Table of elastic constant C11 and estimated Vickers hardness for crystals of space group P-4m2

For 14 crystals of space group P-4m2 the calculated elastic constant C11 and estimated Vickers hardness are given below. The calculations used PET-OMAD-S and were run in UPET.

```
crystal	C11 (GPa)	estimated Vickers hardness (GPa)
SiC3	618	36.87
GeSiC2	432	23.74
GaBAs2	179	8.64
AlBAs2	166	7.88
SiGe3	135	6.45
In2PN	170	5.93
Al3InAs2N2	166	5.90
GaAlAs2	122	5.52
Si3Sn	127	5.34
SiGe2Sn	104	4.29
InBSb2	84	4.08
In6SbAs2P3	94	3.82
GaIn3Sb2As2	85	3.50
In2SbAs	79	3.25
```

- SiC3 has the highest elastic constant C11 here, at 618 GPa, and In2SbAs the lowest, at 79 GPa.
- In most pairs of crystals, the one with the higher elastic constant C11 also has the higher estimated Vickers hardness.
- Compare In2PN and AlBAs2: elastic constant C11 170 GPa and 166 GPa, estimated Vickers hardness 5.93 GPa and 7.88 GPa. Here the crystal with the higher elastic constant C11 has the lower estimated Vickers hardness, against the trend.
- Averaged over the 5 crystals that contain silicon, the elastic constant C11 is 283 GPa. For the rest it is 127 GPa.